Here we collect the minimum direct gap, ionisation energy and electron affinity of 16 sheets that contain bismuth. The values come from calculations with HSE06@PBE, run in GPAW 26.7.0. A separate relaxation with PBE+D3(BJ) gave the crystal structures used here.

| crystal | form | minimum direct gap (eV) | ionisation energy (eV) | electron affinity (eV) |
|---|---|---|---|---|
| Bi4Se3S3 | single layer | 1.8 | 6.404 | 4.9 |
| Bi2Se2S | 2 layers | 0.9 | 5.805 | 4.9 |
| Bi2Se3 | 2 layers | 0.9 | 5.773 | 4.9 |
| Bi2Te2Se | 3 layers | 0.6 | 5.127 | 4.5 |
| Bi2BrClO2 | single layer | 3.6 | 8.006 | 4.5 |
| BiSbSe2I2 | 2 layers | 2.1 | 6.467 | 4.4 |
| BiSb3Te2Se4 | single layer | 1.6 | 5.788 | 4.4 |
| Bi4Te4SeS | 2 layers | 0.9 | 5.220 | 4.4 |
| LiBiCl4 | 3 layers | 4.0 | 8.102 | 4.3 |
| Bi2Te3 | 3 layers | 0.7 | 4.995 | 4.3 |
| BiSb3Te4Se2 | 2 layers | 0.7 | 4.881 | 4.2 |
| BiSb3Te5Se | 2 layers | 0.6 | 4.795 | 4.2 |
| Bi5SbTe9 | 2 layers | 0.8 | 5.002 | 4.2 |
| Bi3SbTe6 | single layer | 1.6 | 5.468 | 4.1 |
| Bi4Sb2Te9 | single layer | 1.5 | 5.337 | 4.1 |
| BiSbI6 | 2 layers | 2.9 | 6.538 | 3.7 |

Crystals that contain tellurium number 9. On average their minimum direct gap is 1.0 eV, against 2.3 eV for the others. The ionisation energy tends to follow the minimum direct gap. When the minimum direct gap is larger, the ionisation energy is mostly higher. Bi3SbTe6 and Bi2Se2S go against this trend. Bi3SbTe6 has the larger minimum direct gap of the two, 1.6 eV against 0.9 eV. Yet its ionisation energy is lower: 5.468 eV against 5.805 eV.